# Crystals that contain nickel and their calculated mean nearest-neighbour distance, bulk modulus, shear modulus and density

For 19 crystals that contain nickel, the mean nearest-neighbour distance, bulk modulus, shear modulus and density listed here were obtained from calculations with MACE-MPA-0, carried out in MACE 0.3.16.

| crystal | structure | mean nearest-neighbour distance (Å) | bulk modulus (GPa) | shear modulus (GPa) | density (g/cm³) |
|---|---|---|---|---|---|
| Al2Ni7Si2 | P-6m2 | 2.3497 | 164.86 | 62.63 | 6.53 |
| Ni3Pd2Ir3Si8 | Cm | 2.3603 | 171.45 | 76.35 | 9.00 |
| Ni3IrSiGe3 | Pm | 2.3747 | 140.88 | 60.91 | 9.16 |
| GaNi2As | Pmn2_1 | 2.3863 | 110.70 | 42.89 | 7.81 |
| Co6NiPd | Pmm2 | 2.4706 | 194.14 | 87.26 | 9.33 |
| AlNiRh | P3m1 | 2.4740 | 167.55 | 70.34 | 8.01 |
| MnFeCoNi2 | Pc | 2.4751 | 154.53 | 85.62 | 8.37 |
| Co2Ni2Cu | Immm | 2.4837 | 187.81 | 91.75 | 8.91 |
| LuCo4Ni | P-6m2 | 2.4861 | 165.05 | 66.23 | 9.64 |
| Zr3NiSi4 | Pm | 2.4923 | 125.01 | 54.66 | 5.61 |
| Fe3Co2Ni7 | P2/m | 2.4928 | 201.45 | 99.59 | 8.60 |
| MnFe2Co4Ni5 | Pmm2 | 2.4997 | 178.31 | 90.94 | 8.55 |
| MnFeCo6Ni6Pt2 | I-42m | 2.5135 | 195.82 | 102.08 | 10.64 |
| NiPd | P-3m1 | 2.5335 | 165.18 | 57.76 | 10.25 |
| CoNi2Pt | P2/m | 2.5821 | 219.58 | 104.64 | 12.45 |
| ScNi2Pt3 | Cmmm | 2.5854 | 174.62 | 60.03 | 13.06 |
| Ni2Pt3Ru5 | P2/m | 2.5869 | 279.38 | 126.12 | 14.43 |
| NiRh2 | Immm | 2.6206 | 245.11 | 108.42 | 11.04 |
| Co3Ni2Pd5 | Cmmm | 2.6449 | 176.54 | 80.98 | 10.26 |

In general, a higher bulk modulus is accompanied by a higher shear modulus, though the relation is not strict. The tendency does not hold for ScNi2Pt3 and MnFeCoNi2. With a bulk modulus of 174.62 GPa, ScNi2Pt3 lies above MnFeCoNi2 at 154.53 GPa, yet the shear modulus of ScNi2Pt3 is lower, with 60.03 GPa against 85.62 GPa.